### Computed Poisson's ratio, density, Debye temperature and Young's modulus of crystals of space group R3

The table lists Poisson's ratio, density, Debye temperature and Young's modulus for 8 crystals of space group R3. We compute every value with PET-OMAD-S, running UPET.

```
crystal        Poisson's ratio  density (g/cm³)  elastic Debye temperature (K)  Young's modulus (GPa)
TaSi5C6                   0.24              5.0                            752                  315.1
Si13Sn                    0.27              2.8                            490                  115.6
Ru4Si3Ge                  0.30              8.8                            440                  224.3
BaSr2Al3Si3H3             0.20              3.5                            408                   92.0
Ti3V3GaGe                 0.34              6.4                            384                  133.0
Mg2HfGeSe6                0.33              5.6                            237                   60.6
Pd4Te5Se3                 0.37              8.1                            205                   65.6
CuAuSn2                   0.36             10.1                            195                   69.8
```

The density runs from 2.8 g/cm³ for Si13Sn up to 10.1 g/cm³ for CuAuSn2. If we compare any two crystals, the one with the higher Poisson's ratio most often has the higher density as well. Compare Ti3V3GaGe with Ru4Si3Ge. With 0.34 against 0.30, Ti3V3GaGe has the higher Poisson's ratio, yet its density of 6.4 g/cm³ comes out lower than the 8.8 g/cm³ we find for Ru4Si3Ge. The 4 crystals that contain silicon have a mean density of 5.0 g/cm³, and the others have one of 7.5 g/cm³.